The table below covers 9 crystals that contain sulfur. For each one it gives the minimum direct gap, mean nearest-neighbour distance and formation energy as I computed them with PBE+D3(BJ) in SIESTA.

```
crystal	structure	minimum direct gap (eV)	mean nearest-neighbour distance (Å)	formation energy (eV/atom)
Al2SeS	P3m1	2.4	2.397	-0.8182
AlAgS2	I-42d	2.2	2.337	-0.8242
KAgGeS3	P2_1	1.9	2.430	-0.6924
SnS2	I-42d	1.5	2.449	-0.4442
SnS2	P6_3mc	1.3	2.607	-0.5865
Na2S3	Cmc2_1	1.3	2.429	-0.8870
Ga2SeS	R3m	1.1	2.430	-0.6690
Hg5PbS6	Pm	0.8	2.577	-0.3733
AlGaIn2S6	P-6m2	0.3	2.446	-0.7902
```

Of all the entries, Hg5PbS6 comes out with the highest formation energy (-0.3733 eV/atom), while the lowest formation energy belongs to Na2S3 (-0.8870 eV/atom). Crystals with a higher formation energy mostly have a larger mean nearest-neighbour distance as well, though not in every case. It doesn't hold for every pair. For Ga2SeS I get a formation energy of -0.6690 eV/atom and a mean nearest-neighbour distance of 2.430 Å, for AlGaIn2S6 a formation energy of -0.7902 eV/atom and a mean nearest-neighbour distance of 2.446 Å, so Ga2SeS has the higher formation energy but its mean nearest-neighbour distance is smaller.